A look at the density and formation energy of crystals that contain gallium

I ran PBE calculations in GPAW for 13 crystals that contain gallium, and the table collects the resulting density and formation energy.

```
crystal	structure	density (g/cm³)	formation energy (eV/atom)
LiGaAsCl	I2_12_12_1	3.29	-0.7516
AlGa4SbAs4	Cm	4.83	-0.3242
GaIn3Te2Se2	F222	5.70	-0.3188
AlGaIn2As4	Pmm2	4.92	-0.3150
GaCuAsCl	I2_12_12_1	4.32	-0.2823
Ga3Fe	P4_2/mnm	6.78	-0.2450
Ga4Sb2AsP	Pm	5.00	-0.2426
Ti6GaPb	Pm-3	6.69	-0.1732
CsGa3	I-4m2	5.17	-0.1622
Nb3V3Ga2	R32	7.59	-0.1494
Ga4BiSb3	P-4m2	5.75	-0.1258
GaNi2Ru	Heusler	9.52	-0.0008
GaMo2	P6_3/mmc	9.40	0.0958
```

I see a general tendency for the density to be higher when the formation energy is higher. It is a tendency, not a law. CsGa3 and Ga3Fe break the pattern. With -0.1622 eV/atom, CsGa3 has the higher formation energy (against -0.2450 eV/atom for Ga3Fe), while its density of 5.17 g/cm³ is lower than the 6.78 g/cm³ of Ga3Fe. I found another exception in GaCuAsCl and GaIn3Te2Se2. Although GaCuAsCl has the higher formation energy of the two, -0.2823 eV/atom versus -0.3188 eV/atom, its density is lower: 4.32 g/cm³ against 5.70 g/cm³ for GaIn3Te2Se2. The 5 crystals that contain arsenic average -0.3831 eV/atom in formation energy. The remaining ones average -0.1349 eV/atom.